This table gives the band gap, effective hole mass and effective electron mass of 12 crystals of space group Cm. Every value was computed with PBEsol using VASP.

| crystal | band gap (eV) | hole mass (mₑ) | electron mass (mₑ) |
|---|---|---|---|
| Cd5HgTe6 | 0.4 | 0.09 | 0.03 |
| Cd10Se9S | 0.5 | 0.14 | 0.05 |
| Ga5InAs3P3 | 0.6 | 0.15 | 0.08 |
| ZnCd3Se3S | 0.6 | 0.20 | 0.07 |
| Sc2Ge2Te3Se2 | 0.4 | 0.22 | 0.61 |
| Cd7HgS8 | 0.8 | 0.27 | 0.10 |
| Mg4ZnCdTe6 | 1.7 | 0.42 | 0.15 |
| Mg3ZnSe4 | 2.0 | 0.43 | 0.16 |
| MgZnCd2S4 | 1.6 | 0.46 | 0.17 |
| Mg2ZnPbTe4 | 1.1 | 0.58 | 0.33 |
| ZrGePb2N4 | 1.7 | 0.81 | 0.50 |
| YAl2InN4 | 1.5 | 1.59 | 0.22 |

As a rule, though not always, the entries with a larger effective electron mass also show a larger effective hole mass. Consider Sc2Ge2Te3Se2 and MgZnCd2S4. Although the effective electron mass of Sc2Ge2Te3Se2 is larger (0.61 mₑ against 0.17 mₑ), its effective hole mass is smaller: 0.22 mₑ against 0.46 mₑ.

Calculations like these say nothing about whether all the crystals can be made. Some of them exist only on paper.